The entries of the following table give the formation energy, density and mean nearest-neighbour distance of 8 crystals of space group Pm, as computed with SevenNet-0+D3(BJ) in SevenNet. The column for the mean atomic mass requires no calculation, as its values are determined by the chemical formula alone.

```
crystal     formation energy (eV/atom)  density (g/cm³)  mean nearest-neighbour distance (Å)  mean atomic mass (u)
GaAlN2                         -1.0781            4.725                                 1.91                    31
MgHg3O4                        -0.8571            8.792                                 2.12                    86
K8SiSn3O12                     -1.8987            3.667                                 2.16                    37
MgHg3S4                        -0.5097            6.244                                 2.50                    94
WMoSe4                         -0.6956            8.208                                 2.53                    99
MgHg3Se4                       -0.4224            6.816                                 2.62                   118
MgHg3Te4                       -0.2682            6.800                                 2.81                   142
Sb4Te3Se3                      -0.2104            6.395                                 2.89                   111
```

Sorting the crystals by mean atomic mass reveals a general tendency for the mean nearest-neighbour distance to be larger where the mean atomic mass is higher. A counterexample is provided by MgHg3O4, whose mean atomic mass of 86 u is higher than the 37 u of K8SiSn3O12, while its mean nearest-neighbour distance of 2.12 Å is smaller than that of K8SiSn3O12, which is 2.16 Å. Among all entries, the largest mean nearest-neighbour distance is found for Sb4Te3Se3 and the smallest mean nearest-neighbour distance for GaAlN2, with values of 2.89 Å and 1.91 Å respectively.